Electronic permittivity, volume per atom, static permittivity and maximum zone-centre phonon frequency without LO shift calculated for crystals with the fluorite structure

The electronic permittivity, volume per atom, static permittivity and maximum zone-centre phonon frequency without LO shift of 11 crystals with the fluorite structure, calculated at the PBE level with Quantum ESPRESSO, are listed in the table.

| crystal | electronic relative permittivity | volume per atom (Å³) | static relative permittivity | max. phonon at Γ, no LO shift (cm⁻¹) |
|---|---|---|---|---|
| MgF2 | 2.136 | 10.41 | 11.1 | 381.32 |
| SrF2 | 2.215 | 16.66 | 7.8 | 270.70 |
| ZnF2 | 2.814 | 10.87 | 15.9 | 343.35 |
| SrCl2 | 2.879 | 29.07 | 8.5 | 171.07 |
| CaCl2 | 3.087 | 25.55 | 11.1 | 185.87 |
| BaBr2 | 3.231 | 39.17 | 8.6 | 97.78 |
| SrBr2 | 3.274 | 34.44 | 9.3 | 107.19 |
| SrH2 | 3.594 | 16.83 | 9.6 | 844.55 |
| BaH2 | 3.691 | 21.25 | 11.1 | 742.38 |
| BaI2 | 3.765 | 48.59 | 9.4 | 73.10 |
| ZrO2 | 5.806 | 11.16 | 48.3 | 549.75 |

A broad inverse correlation between volume per atom and maximum zone-centre phonon frequency without LO shift is observed, with a larger volume per atom mostly going together with a lower maximum zone-centre phonon frequency without LO shift. An exception is provided by SrH2 and MgF2: SrH2 has the larger volume per atom (16.83 Å³ against 10.41 Å³), yet its maximum zone-centre phonon frequency without LO shift is higher (844.55 cm⁻¹ against 381.32 cm⁻¹). The trend is also broken by BaH2 and ZnF2, since the volume per atom of BaH2 (21.25 Å³) is larger than that of ZnF2 (10.87 Å³), while the maximum zone-centre phonon frequency without LO shift of BaH2 (742.38 cm⁻¹) is higher than that of ZnF2 (343.35 cm⁻¹). A close match in volume per atom between SrF2 (16.66 Å³) and SrH2 (16.83 Å³) is not reflected in the maximum zone-centre phonon frequency without LO shift, which amounts to 270.70 cm⁻¹ and 844.55 cm⁻¹, respectively.